# Computed Poisson's ratio, volume per atom, longitudinal speed of sound and Debye temperature across crystals that contain arsenic

The table lists the Poisson's ratio, volume per atom, longitudinal speed of sound and Debye temperature of 12 crystals that contain arsenic, calculated with PET-OMat-S in UPET 0.3.1.

| crystal | structure | Poisson's ratio | volume per atom (Å³) | longitudinal speed of sound (km/s) | elastic Debye temperature (K) |
|---|---|---|---|---|---|
| Ta3Nb3As5P | Cm | 0.270 | 17.5 | 5.533 | 396.68 |
| GaIn3SbAs3 | R3m | 0.269 | 29.7 | 3.927 | 236.21 |
| Al4Ga4AsN7 | Cm | 0.256 | 12.4 | 7.490 | 613.24 |
| Ga4In2AsN5 | Cm | 0.280 | 14.8 | 5.685 | 424.06 |
| CdSnAs2 | R-3m | 0.353 | 23.5 | 3.639 | 202.96 |
| Al6Sb3As2P | Pm | 0.262 | 26.2 | 5.239 | 331.43 |
| Cr2AsP | P-6m2 | 0.150 | 15.0 | 4.729 | 402.07 |
| AlGa2AsP2 | Imm2 | 0.241 | 21.7 | 5.858 | 404.64 |
| InB2AsP2 | P3m1 | 0.271 | 16.5 | 5.960 | 434.99 |
| AlGa3In4As8 | I-4m2 | 0.264 | 26.6 | 4.280 | 268.69 |
| ZnInAsTe | R3m | 0.276 | 29.7 | 3.746 | 222.98 |
| Ga2CdSiAs4 | I-42m | 0.262 | 24.4 | 4.549 | 295.01 |

The Debye temperature is mostly higher where the longitudinal speed of sound is higher, though not in every case. Ta3Nb3As5P and Cr2AsP run against this tendency: Ta3Nb3As5P has the higher longitudinal speed of sound (5.533 km/s against 4.729 km/s), yet its Debye temperature is lower (396.68 K against 402.07 K). The highest Debye temperature in the table belongs to Al4Ga4AsN7, at 613.24 K. The lowest Debye temperature belongs to CdSnAs2, at 202.96 K.